**Crystals of space group P6_3/mmc: band gaps**

The band gaps in the following table were computed in VASP 6.6.1 with HSE06, for 10 crystals of space group P6_3/mmc. I should mention that the geometries were relaxed with LDA before these calculations were done. Unlike the other columns, the mean atomic mass was not calculated but taken from the formula.

```
crystal  band gap (eV)  mean atomic mass (u)
Si               0.965                 28.09
ScN              1.432                 29.48
AlCuO2           3.728                 30.63
ScGaO3           4.914                 32.54
TiClF            0.000                 34.10
CuScO2           3.750                 35.12
GaCuO2           2.675                 41.32
InCuO2           1.919                 52.59
SnClF            2.744                 57.72
Rb2Te            2.542                 99.51
```

The mean atomic mass does not follow the band gap in any obvious pattern here. The smallest band gap belongs to TiClF, at 0.000 eV. The largest belongs to ScGaO3, at 4.914 eV.